Films with (001) faces: surface energy and density of states near the Fermi level

Calculated with PBEsol in Quantum ESPRESSO, the surface energy and density of states near the Fermi level of 7 films with (001) faces are listed here.

| crystal | crystal structure | film | surface energy (J/m²) | DOS within 0.2 eV of the Fermi level (states/eV per atom) |
|---|---|---|---|---|
| WO2(001) | P4_2/mnm | 5.3 Å | 1.5 | 0.19 |
| CoNi2Si6(001) | Immm | 11.3 Å | 1.6 | 0.21 |
| IrTe2(001) | C2/m | 8.8 Å | 1.0 | 0.32 |
| CoP(001) | Pnma | 8.2 Å | 1.8 | 0.36 |
| HfTi2N3(001) | Immm | 4.6 Å | 3.1 | 0.50 |
| Mo2C(001) | Pbcn | 5.2 Å | 3.2 | 0.70 |
| Ta(001) | bcc | 21.3 Å | 2.7 | 1.12 |

Broadly, density of states near the Fermi level rises with surface energy. WO2(001) and IrTe2(001) go against this tendency. The surface energy of WO2(001) is 1.5 J/m² and that of IrTe2(001) is 1.0 J/m², but the density of states near the Fermi level of WO2(001), 0.19 states/eV per atom, is lower than that of IrTe2(001), 0.32 states/eV per atom.